We have now calculated the minimum direct gaps for 10 crystals of space group R3m, using r2SCAN in GPAW, and the results are collected in the table. The crystal structures were relaxed beforehand with PBEsol. The mean atomic mass is given by the formula of each crystal and is not an output of the calculations.

| crystal | minimum direct gap (eV) | mean atomic mass (u) |
|---|---|---|
| NaAsTeSe | 1.451 | 76 |
| GaAlSb2 | 0.715 | 85 |
| Zn2SeS | 2.096 | 60 |
| CuAsSe2 | 0.748 | 74 |
| Mg2AsCl | 0.390 | 40 |
| Zn3CdSeS3 | 2.059 | 60 |
| GeSn3Te4 | 0.181 | 117 |
| LiAlO2 | 2.767 | 16 |
| CaTiO2F2 | 3.233 | 26 |
| TiSiC2 | 1.663 | 25 |

On the whole, the minimum direct gap goes down as the mean atomic mass goes up, although some crystals may not fit the trend. Compare NaAsTeSe with Mg2AsCl. The mean atomic mass is higher for NaAsTeSe (76 u against 40 u), but the minimum direct gap of NaAsTeSe is larger (1.451 eV against 0.390 eV). A further exception is Zn2SeS compared with TiSiC2. Although the mean atomic mass of Zn2SeS is higher (60 u versus 25 u), its minimum direct gap is larger (2.096 eV versus 1.663 eV).